### Point defects in crystals that contain nitrogen: outward shift of the neighbours, maximum shift of a host atom and maximum gap near the Fermi level

The table lists the outward shift of the neighbours, maximum shift of a host atom and maximum gap near the Fermi level of 15 point defects in crystals that contain nitrogen, as calculated with PBEsol in VASP.

| crystal | crystal structure | defect | mean outward shift of neighbours (Å) | max. shift of a host atom (Å) | max. gap near the Fermi level (eV) |
|---|---|---|---|---|---|
| Si5GeN8 | Pm | Ge-on-Si antisite (site 3 of 5), cell of 28 atoms | 0.071 | 0.1 | 4.0 |
| BaSi6N8O | Imm2 | Si vacancy (next to 3 N and 1 O), cell of 31 atoms | 0.087 | 0.2 | 3.7 |
| Si4GeSnN8 | Pm | Ge-on-Si antisite (site 3 of 4), cell of 28 atoms | 0.081 | 0.1 | 2.7 |
| SrSiN2 | P2_1/c | Si vacancy, cell of 31 atoms | 0.249 | 0.5 | 2.4 |
| ScInN2 | R-3m | Sc vacancy, −2% biaxial strain in the (0001) plane, cell of 27 atoms | 0.161 | 0.2 | 2.0 |
| Ge2SiN4 | Cc | Ge vacancy (site 1 of 2), cell of 27 atoms | -0.018 | 0.1 | 1.9 |
| Al3GaIn2N6 | Cm | Ga-on-In antisite (site 1 of 2), cell of 36 atoms | -0.153 | 0.2 | 1.6 |
| Zn2SiGeN4 | Pc | Ge-on-Zn antisite (site 2 of 2), cell of 32 atoms | 0.156 | 0.4 | 1.6 |
| Si2GeN4 | Imma | N vacancy (next to 2 Ge and 2 Si), cell of 27 atoms | 0.001 | 0.1 | 1.0 |
| Si3Ge2SnN8 | C2 | N vacancy (site 1 of 4), cell of 27 atoms | -0.016 | 0.2 | 0.9 |
| Ga2CdGeN4 | I-4 | Ga-on-Ge antisite, cell of 32 atoms | 0.058 | 0.1 | 0.9 |
| Al2GaIn2N5 | R3m | Al-on-In antisite (site 1 of 2), cell of 30 atoms | -0.200 | 0.2 | 0.8 |
| Sc3InN4 | Cmmm | In vacancy, cell of 31 atoms | 0.088 | 0.1 | 0.8 |
| AlGaInN3 | P3m1 | Al-on-Ga antisite (site 2 of 2), cell of 36 atoms | -0.045 | 0.1 | 0.6 |
| Al2In5N7 | C2 | Al vacancy, cell of 27 atoms | 0.311 | 0.4 | 0.3 |

Among the listed crystals, the maximum gap near the Fermi level is largest for the Ge-on-Si antisite in Si5GeN8, at 4.0 eV, and smallest for the Al vacancy in Al2In5N7, at 0.3 eV. When the maximum gap near the Fermi level and the outward shift of the neighbours are compared across the table, no consistent relation is found. Among the listed crystals, 8 contain silicon. Their mean maximum gap near the Fermi level is 2.3 eV, against 1.0 eV for the others.